The table lists electron affinity and minimum direct gap for 13 films with (010) faces. I calculated every value with WC, running SIESTA 5.4.2. Before these calculations, I relaxed the structures with r2SCAN.

| crystal | crystal structure | film | electron affinity (eV) | minimum direct gap (eV) |
|---|---|---|---|---|
| AlGaInAs3(010) | Imm2 | 6.2 Å | 4.7 | 0.8 |
| ZnSnAsP(010) | Cc | 8.1 Å | 4.3 | 1.1 |
| Li2TiO3(010) | C2/c | 8.6 Å | 4.2 | 2.2 |
| Ge2TeSe(010) | Cm | 12.1 Å | 4.1 | 1.0 |
| Sn2Te5(010) | C2/m | 8.6 Å | 4.0 | 0.7 |
| Al3GaIn2As3P3(010) | Cm | 12.1 Å | 4.0 | 1.4 |
| Sc2Ge2Te4Se(010) | Cm | 8.6 Å | 3.9 | 1.2 |
| Ge2Sb2Te5(010) | Cm | 6.0 Å | 3.8 | 0.8 |
| CuPbAsO4(010) | P-1 | 11.4 Å | 3.5 | 2.1 |
| In3SbAsP(010) | Cm | 4.4 Å | 3.4 | 1.7 |
| MgZnO2(010) | Pmc2_1 | 5.6 Å | 3.0 | 2.3 |
| ScTaO4(010) | P2/c | 5.7 Å | 3.0 | 4.0 |
| Na5LiC6(010) | Imm2 | 12.1 Å | 1.0 | 3.5 |

Looking at electron affinity, AlGaInAs3(010) comes out highest at 4.7 eV and Na5LiC6(010) lowest at 1.0 eV. There is a tendency for a larger electron affinity to come with a smaller minimum direct gap. Li2TiO3(010) and Ge2Sb2Te5(010) go the other way. The electron affinity is 4.2 eV for Li2TiO3(010) and 3.8 eV for Ge2Sb2Te5(010), so larger for Li2TiO3(010), but the minimum direct gap of Li2TiO3(010) is larger, 2.2 eV against 0.8 eV.